**Calculated band gap, Poisson's ratio, elastic constant C12 and Debye temperature of crystals of three elements**

Listed below are 14 crystals of three elements together with their band gap, Poisson's ratio, elastic constant C12 and Debye temperature, as calculated with LDA using GPAW.

| crystal | structure | band gap (eV) | Poisson's ratio | C12 (GPa) | elastic Debye temperature (K) |
|---|---|---|---|---|---|
| TiNiGe | half-Heusler | 0.70 | 0.27 | 118.67 | 507.19 |
| Al4AsP3 | P-43m | 1.13 | 0.28 | 65.98 | 490.34 |
| KLaO2 | R-3m | 3.60 | 0.28 | 65.76 | 367.24 |
| ScGaCu2 | Heusler | 0.00 | 0.34 | 116.45 | 359.21 |
| ZrPtGe | half-Heusler | 1.26 | 0.32 | 134.00 | 316.47 |
| GaInAs2 | P-4m2 | 0.00 | 0.28 | 31.97 | 279.58 |
| YPtSb | half-Heusler | 0.50 | 0.30 | 81.38 | 277.73 |
| In4SbP3 | P-43m | 0.00 | 0.29 | 48.72 | 265.26 |
| RbCaCl3 | cubic perovskite | 4.82 | 0.30 | 10.55 | 258.79 |
| Al2CdSe4 | I-4 | 2.03 | 0.27 | 27.19 | 247.35 |
| HgAl2Se4 | I-4 | 1.50 | 0.27 | 27.15 | 226.21 |
| CaLiBi | half-Heusler | 1.44 | 0.30 | 20.54 | 187.04 |
| KSnBi | P6_3mc | 0.00 | 0.26 | 19.39 | 155.31 |
| Na3BiSe4 | I-43m | 0.00 | 0.39 | 18.69 | 121.59 |

Among these crystals, TiNiGe has the highest Debye temperature, at 507.19 K, and Na3BiSe4 the lowest, at 121.59 K. The Debye temperature and the elastic constant C12 tend to rise together: where the Debye temperature is higher, the elastic constant C12 is mostly higher too. The comparison of Al4AsP3 with ZrPtGe departs from the trend: the Debye temperature is 490.34 K for Al4AsP3 and 316.47 K for ZrPtGe, but the elastic constant C12 is 65.98 GPa and 134.00 GPa, so Al4AsP3 has the lower value. Splitting the table by whether the crystals contain bismuth gives a mean Debye temperature of 154.65 K for those 3 and 326.85 K for the rest. The elastic constant C12 of GaInAs2 is 31.97 GPa and that of YPtSb is 81.38 GPa, a clear difference, even though their Debye temperature is nearly equal at 279.58 K and 277.73 K.